The table lists 16 films with (10-10) faces with their surface energy and mean nearest-neighbour distance. All values were calculated with PET-OMat-S in UPET 0.3.1.

| crystal | crystal structure | film | surface energy (J/m²) | mean nearest-neighbour distance (Å) |
|---|---|---|---|---|
| BP(10-10) | wurtzite | 5.5 Å | 1.485 | 1.8909 |
| TaAl(10-10) | R-3m | 5.1 Å | 1.692 | 2.7348 |
| NiPd(10-10) | R-3m | 4.6 Å | 1.667 | 2.4578 |
| Al5Mo(10-10) | P6_322 | 12.8 Å | 1.907 | 2.7118 |
| FePd(10-10) | NiAs type | 4.6 Å | 1.522 | 2.5352 |
| AlNi(10-10) | R-3m | 3.9 Å | 1.513 | 2.3971 |
| ZrTi2(10-10) | P6/mmm | 12.1 Å | 1.956 | 2.7715 |
| MnTe(10-10) | NiAs type | 7.3 Å | 0.357 | 2.7565 |
| NiBi(10-10) | NiAs type | 14.2 Å | 0.777 | 2.6346 |
| Co(10-10) | P6_3/mmc | 8.6 Å | 2.272 | 2.4379 |
| RbFeCl3(10-10) | P6_3/mmc | 12.2 Å | 0.064 | 2.6568 |
| Au(10-10) | hcp | 15.1 Å | 0.639 | 2.8440 |
| AlAs(10-10) | wurtzite | 3.4 Å | 0.527 | 2.4173 |
| Tc(10-10) | hcp | 14.1 Å | 2.555 | 2.6707 |
| Zn(10-10) | hcp | 6.8 Å | 0.483 | 2.7113 |
| Y2In(10-10) | P6_3/mmc | 13.8 Å | 1.007 | 3.1707 |

Tc(10-10) has the highest surface energy in the table, at 2.555 J/m². RbFeCl3(10-10) has the lowest surface energy, at 0.064 J/m². There is no clear link between mean nearest-neighbour distance and surface energy in this table. Tc(10-10) has a mean nearest-neighbour distance of 2.6707 Å, and Zn(10-10) one of 2.7113 Å. That is nearly the same. Yet the surface energy is 2.555 J/m² for Tc(10-10) and 0.483 J/m² for Zn(10-10).